Computed maximum atomic spin moment and band gap of films with (001) faces

Calculations with HSE06 in VASP gave the maximum atomic spin moment and band gap shown here. The table contains 8 films with (001) faces. The crystal structures had been relaxed with PBEsol before these calculations.

| crystal | crystal structure | film | max. spin moment of an atom (μB) | band gap (eV) |
|---|---|---|---|---|
| SrNiO2(001) | Cmcm | 7.4 Å | 1.61 | 2.603 |
| CrF2(001) | P2_1/c | 11.8 Å | 3.77 | 1.383 |
| CrGeTe2(001) | Pnnm | 8.1 Å | 3.93 | 0.000 |
| YMnS2(001) | – | 11 Å, Mn at the surface | 4.43 | 0.000 |
| EuPb2S3(001) | – | 9 Å, Pb at the surface | 6.67 | 0.889 |
| GdY2P3(001) | – | 8 Å, Y at the surface | 6.88 | 0.000 |
| La2GdP3(001) | – | 8 Å, La at the surface | 6.88 | 0.000 |
| GdZr2P3(001) | – | 8 Å, Zr at the surface | 6.89 | 0.000 |

A larger band gap tends to go with a smaller maximum atomic spin moment. The rule does not hold for every pair. Against the trend, the maximum atomic spin moment of EuPb2S3(001) is larger than that of CrGeTe2(001), at 6.67 μB against 3.93 μB. This holds although the band gap of EuPb2S3(001) is larger, at 0.889 eV against 0.000 eV.